**Calculated surface energy and mean nearest-neighbour distance of films that contain cobalt**

Each of the 18 films that contain cobalt below was calculated with MACE-MPA-0 in MACE, and the table gives the resulting surface energy and mean nearest-neighbour distance.

| crystal | crystal structure | film | surface energy (J/m²) | mean nearest-neighbour distance (Å) |
|---|---|---|---|---|
| Ta5CoMo4(110) | P4/mmm | 6.8 Å | 2.62 | 2.71 |
| CoPt2Rh(010) | C2/m | 5.4 Å | 2.10 | 2.57 |
| TiAl4Co(010) | Amm2 | 9.8 Å | 1.49 | 2.54 |
| Fe3CoNiPt(010) | Amm2 | 5.6 Å | 2.17 | 2.52 |
| BaFeCoAs2(100) | I-4m2 | 7.8 Å | 0.91 | 2.51 |
| Fe3CoNiPd(010) | Amm2 | 5.6 Å | 1.99 | 2.50 |
| CoPt(11-20) | WC type | 5.4 Å | 1.98 | 2.48 |
| TiAlCo2(110) | P4/mmm | 6.2 Å | 1.89 | 2.46 |
| CoNiCu(110) | I4mm | 5.2 Å | 2.01 | 2.45 |
| FeCo2Ni2(100) | C2/m | 14.2 Å | 2.41 | 2.45 |
| Al2CoNi(100) | P2_1 | 13.8 Å | 1.92 | 2.40 |
| CoCu(11-20) | WC type | 6.1 Å | 1.82 | 2.40 |
| Co3Pd(100) | Imm2 | 3.9 Å | 2.11 | 2.39 |
| CoPdSi2(100) | P2_1 | 13.9 Å | 1.10 | 2.37 |
| TiCoSi4(010) | Amm2 | 3.5 Å | 1.27 | 2.34 |
| HfCo2Si2(100) | I4/mmm | 7.4 Å | 2.41 | 2.34 |
| LaCo2P2(101) | I4/mmm | 3.5 Å | 1.44 | 2.32 |
| VCo2NiSi2(100) | Pmn2_1 | 5.4 Å | 2.35 | 2.29 |

The surface energies do not follow the mean nearest-neighbour distances in any clear way in these data. With a mean nearest-neighbour distance of 2.51 Å for BaFeCoAs2(100) and 2.50 Å for Fe3CoNiPd(010), the two are close in mean nearest-neighbour distance. Their surface energies, 0.91 J/m² and 1.99 J/m², are not. No crystal here has a surface energy above that of Ta5CoMo4(110), which is 2.62 J/m², and none has one below that of BaFeCoAs2(100), which is 0.91 J/m².